# Crystals of space group R3m: band gap, mean nearest-neighbour distance and formation energy

This table holds calculated band gap, mean nearest-neighbour distance and formation energy for 15 crystals of space group R3m. The method was AM05, and the program was SIESTA. Band gaps calculated with AM05 are usually smaller than measured ones. Whether every crystal here can actually be made is not shown by calculations of this kind. Some exist only on paper.

```
crystal      band gap (eV)  mean nearest-neighbour distance (Å)  formation energy (eV/atom)
AuSbAsI                0.0                               2.8540                       0.101
SiGe                   0.5                               2.4053                       0.018
Hg2TeS                 0.0                               2.6288                      -0.204
SrZrAg2Sn2             0.0                               2.8097                      -0.297
ZnCdTe2                0.8                               2.7050                      -0.298
Al2Ga3As2N3            0.0                               2.0696                      -0.349
CsSe3Cl                1.0                               2.6890                      -0.492
CsS3Cl                 1.5                               2.5370                      -0.496
Mg3Hg4Se5S2            0.0                               2.5873                      -0.695
Mg3Cd4Se5S2            1.1                               2.5730                      -0.861
Mg3Zn4Se5S2            1.7                               2.4592                      -0.874
FePO3                  0.9                               1.7261                      -1.298
Sr2SeSO2               0.5                               2.0459                      -1.775
Mg3ZnO4                2.5                               2.1223                      -2.361
Ba3LaTa3O12            3.2                               2.0876                      -3.172
```

The band gap falls at every step of Mg3Zn4Se5S2 1.7 eV, Mg3Cd4Se5S2 1.1 eV, Mg3Hg4Se5S2 0.0 eV, where a single element is replaced by the next one down its group. Broadly, formation energy falls as band gap rises. The tendency fails for CsS3Cl and Sr2SeSO2: band gap 1.5 eV against 0.5 eV, formation energy -0.496 eV/atom against -1.775 eV/atom. The crystal with the larger band gap, CsS3Cl, has the higher formation energy.